### Computed values for crystals of space group I-42m: formation energy, net spin moment per atom and volume per atom

This table gives calculated values of the formation energy, net spin moment per atom and volume per atom for 16 crystals of space group I-42m. The calculations were carried out with PBE in VASP. The column for mean atomic mass comes from the chemical formula alone and not from the calculations.

```
crystal        mean atomic mass (u)  formation energy (eV/atom)  net moment per atom (μB)  volume per atom (Å³)
MnCu2SnTe4                   101.39                       −0.14                     0.580                 29.85
La4Mn2FeCoSn4                104.59                       −0.37                     0.848                 25.30
MnCu2SnSe4                    77.08                       −0.33                     0.601                 24.24
Sr3Mn6Si2                     58.97                        0.15                     0.000                 19.49
Li2Cu2MoS4                    40.57                       −0.53                     0.221                 18.69
LuMg12Mn4Al12                 34.83                        0.01                     0.000                 18.65
YFe4Ge2Sn4                    84.76                       −0.17                     0.000                 17.99
BaIn2Co4Ge4                   81.20                       −0.26                     0.000                 17.65
LiCo4Ge6                      61.68                       −0.26                     0.000                 14.88
Zn8Fe3Cu2                     62.90                        0.02                     0.192                 13.50
LaSc2TiO6                     37.27                       −3.08                     0.100                 12.40
Mn9Ge4B2                      53.77                       −0.18                     0.766                 11.79
AlFe6AsN2                     46.50                       −0.17                     0.447                 10.50
LaTiAl2O6                     33.67                       −2.94                     0.100                 10.28
AlFe6PN2                      42.10                       −0.27                     0.475                 10.20
YTiAl2O6                      28.67                       −2.94                     0.100                  9.81
```

The largest volume per atom in the table belongs to MnCu2SnTe4 (29.85 Å³), while YTiAl2O6 has the smallest (9.81 Å³). Crystals with a higher mean atomic mass tend to have a larger volume per atom as well, although the relation is not strict. Not every pair follows this rule. With 62.90 u against 40.57 u, Zn8Fe3Cu2 has a higher mean atomic mass than Li2Cu2MoS4, but its volume per atom is smaller: 13.50 Å³ compared with 18.69 Å³. Another case that runs against the tendency involves Mn9Ge4B2 and LuMg12Mn4Al12. The mean atomic mass is higher for Mn9Ge4B2, at 53.77 u, than for LuMg12Mn4Al12, at 34.83 u, whereas the volume per atom is smaller for Mn9Ge4B2 (11.79 Å³) than for LuMg12Mn4Al12 (18.65 Å³). The mean volume per atom is 24.34 Å³ among the 4 crystals that contain tin and 13.99 Å³ among those that do not.